The following table lists 13 crystals that contain copper together with their formation energy, volume per atom and density, values that were obtained from SevenNet-0 calculations carried out in SevenNet. It should be kept in mind that the mean atomic mass is determined by the formula and is not an outcome of the calculations.

| crystal | formation energy (eV/atom) | mean atomic mass (u) | volume per atom (Å³) | density (g/cm³) |
|---|---|---|---|---|
| Cu4I3Cl (P-43m) | -0.2996 | 83.8 | 25.8 | 5.4 |
| Cu2HgSnS4 (I-4) | -0.2984 | 71.8 | 22.0 | 5.4 |
| CuS (P4_2/mmc) | -0.0983 | 47.8 | 18.2 | 4.4 |
| CoCuSbP (P3m1) | -0.1762 | 68.8 | 15.7 | 7.3 |
| InCuO2 (P3m1) | -0.9070 | 52.6 | 14.2 | 6.1 |
| AlCu (P-1) | -0.2288 | 45.3 | 14.0 | 5.4 |
| V2AlCu (P3m1) | -0.0396 | 48.1 | 13.9 | 5.8 |
| Zn4CuRu (P6/mmm) | -0.0882 | 71.0 | 13.8 | 8.6 |
| Zn4FeCu (P6/mmm) | 0.0299 | 63.5 | 13.5 | 7.8 |
| NiCu2Ag (I4/mmm) | 0.1403 | 73.4 | 13.1 | 9.3 |
| Ni2Cu3Ir (P3m1) | 0.0699 | 83.4 | 12.2 | 11.4 |
| Fe2Ni4CuPt (P2/m) | 0.0060 | 75.6 | 11.8 | 10.6 |
| CoNiCu2 (Imm2) | 0.0934 | 61.2 | 11.3 | 9.0 |

On the whole, crystals with a higher formation energy tend to have a smaller volume per atom, although the tendency is not without exceptions. Cu2HgSnS4 runs against this tendency: its formation energy of -0.2984 eV/atom is higher than that of InCuO2 (-0.9070 eV/atom), yet its volume per atom, 22.0 Å³, is larger than the 14.2 Å³ found for InCuO2. Of all the crystals listed, NiCu2Ag shows the highest formation energy (0.1403 eV/atom), while the lowest formation energy belongs to InCuO2 (-0.9070 eV/atom).